Using VASP with PBE, the outward shift of the neighbours and defect formation energy were calculated for 11 platinum vacancies in crystals that contain platinum. The table shows the results.

```
crystal    crystal structure                                      defect  mean outward shift of neighbours (Å)  defect formation energy (eV)
PtSb               NiAs type                Pt vacancy, cell of 31 atoms                                -0.051                         -0.18
Al3Pt2                 P-3m1                Pt vacancy, cell of 29 atoms                                -0.019                          0.61
CaPt2            cubic Laves                Pt vacancy, cell of 23 atoms                                -0.003                          0.79
Pd2Pt                 I4/mmm                Pt vacancy, cell of 26 atoms                                -0.049                          1.22
Pd3Pt             Cu3Au type                Pt vacancy, cell of 31 atoms                                -0.038                          1.31
Pt2Ru                   Immm                Pt vacancy, cell of 26 atoms                                -0.070                          1.41
MgPtSb          half-Heusler                Pt vacancy, cell of 23 atoms                                -0.028                          1.92
Fe6NiPt                Fm-3m                Pt vacancy, cell of 31 atoms                                -0.074                          2.74
Al10CuPt4             I4/mmm  Pt vacancy (site 1 of 2), cell of 29 atoms                                -0.050                          3.69
MgPtO2                  R-3m                Pt vacancy, cell of 27 atoms                                 0.047                          3.93
Rb2PtBr6               Fm-3m                Pt vacancy, cell of 35 atoms                                 0.163                          5.29
```

Comparing the outward shift of the neighbours with the defect formation energy does not reveal any clear pattern here. With almost equal outward shift of the neighbours, -0.051 Å for the Pt vacancy in PtSb and -0.050 Å for the Pt vacancy in Al10CuPt4, the two crystals still differ clearly in defect formation energy, -0.18 eV against 3.69 eV. The defects are neutral, and their energies are for atoms exchanged with the pure elements.